**Elastic constant C11, density, bulk modulus and elastic constant C13: values for crystals of space group P4mm**

Calculations with MACE-MPA-0 in MACE supplied the elastic constant C11, density, bulk modulus and elastic constant C13 shown below for 15 crystals of space group P4mm.

<table>
<tr><th>crystal</th><th>C11 (GPa)</th><th>density (g/cm³)</th><th>bulk modulus (GPa)</th><th>C13 (GPa)</th></tr>
<tr><td>NaLiFe2Sb2</td><td>46.6</td><td>5.20</td><td>37.7</td><td>29.1</td></tr>
<tr><td>NaLiFe2P2</td><td>136.6</td><td>3.72</td><td>49.5</td><td>25.1</td></tr>
<tr><td>SmYAu2Bi4</td><td>72.1</td><td>11.27</td><td>54.7</td><td>49.2</td></tr>
<tr><td>NaLiFe2As2</td><td>105.3</td><td>5.11</td><td>68.3</td><td>49.6</td></tr>
<tr><td>Li2Fe2AsP</td><td>124.1</td><td>4.60</td><td>69.8</td><td>40.8</td></tr>
<tr><td>Ni3Ag3Sn2</td><td>129.6</td><td>9.47</td><td>88.4</td><td>73.7</td></tr>
<tr><td>CaNbNO2</td><td>206.0</td><td>4.29</td><td>101.5</td><td>83.4</td></tr>
<tr><td>TiAlCuAg</td><td>171.6</td><td>6.69</td><td>120.5</td><td>105.8</td></tr>
<tr><td>Mn3Co3Ni4</td><td>244.6</td><td>8.34</td><td>128.5</td><td>112.6</td></tr>
<tr><td>Al2CoNi3</td><td>208.4</td><td>6.89</td><td>156.6</td><td>147.8</td></tr>
<tr><td>AlCoRuSn</td><td>279.6</td><td>8.85</td><td>173.2</td><td>122.0</td></tr>
<tr><td>Fe3Ni3Pt2</td><td>255.0</td><td>11.95</td><td>197.0</td><td>159.5</td></tr>
<tr><td>TiTaNbCo9</td><td>307.9</td><td>9.81</td><td>216.3</td><td>174.6</td></tr>
<tr><td>NiPtRu2</td><td>442.6</td><td>13.81</td><td>229.2</td><td>165.9</td></tr>
<tr><td>CoCuPtMo9</td><td>278.6</td><td>10.96</td><td>237.8</td><td>228.3</td></tr>
</table>

- On the whole, the elastic constant C11 is higher where the bulk modulus is higher.
- The tendency does not hold for NaLiFe2As2 and NaLiFe2P2. With a bulk modulus of 68.3 GPa, NaLiFe2As2 exceeds NaLiFe2P2 (49.5 GPa), while its elastic constant C11 of 105.3 GPa is lower than the 136.6 GPa of NaLiFe2P2.
- Of the crystals listed, NiPtRu2 has the highest elastic constant C11, at 442.6 GPa, and NaLiFe2Sb2 the lowest, at 46.6 GPa.
- Descending a group in one element gives the series NaLiFe2P2 136.6 GPa, NaLiFe2As2 105.3 GPa, NaLiFe2Sb2 46.6 GPa, and the elastic constant C11 falls at every step.
- The 3 crystals that contain platinum have a mean elastic constant C11 of 325.4 GPa, against 169.4 GPa for the others.